The distance to the site's neighbours and substitution energy of 14 point defects in crystals that contain sulfur fill the table below. None of these numbers is measured. The unnamed code computes them all with r2SCAN.

```
crystal,crystal structure,defect,mean distance to neighbours (Å),substitution energy (eV)
Cd2SeS,P-4m2,"Sb-doped, cell of 32 atoms",2.744,2.68
CoCu2SnS4,I-42m,"Sb-doped, cell of 32 atoms",2.649,2.60
Sn3Se5S,–,"P-doped, sheet, cell of 27 atoms",2.622,2.20
Zr2HfTaS8,–,"Sc-doped, sheet, cell of 24 atoms",2.575,-0.66
Hg3S2Cl2,I2_13,"Se-doped, cell of 28 atoms",2.528,-0.07
PdS,P4_2/m,"Br-doped, cell of 32 atoms",2.504,0.80
HgS,zinc blende,"Au-doped, cell of 54 atoms",2.473,1.27
CuAsS,Pnma,"Se-doped, cell of 24 atoms",2.404,0.26
ReMoTe2S2,Imm2,"Cl-doped, cell of 24 atoms",2.398,0.58
ZnHgSeS,Pmm2,"P-doped, cell of 32 atoms",2.382,1.66
CuIrGeS4,Imma,"Si-doped, cell of 28 atoms",2.339,-0.86
CuInS2,I-42d,"Fe-doped, cell of 32 atoms",2.314,0.63
Zn4SeS3,R3m,"Cu-doped, cell of 32 atoms",2.312,1.90
Cu2ZnSnS4,I-42m,"Mo-doped, cell of 40 atoms",2.303,2.32
```

This set of crystals reveals no clear connection between the distance to the site's neighbours and the substitution energy. The defects are neutral, and their energies refer to atoms exchanged with the pure elements.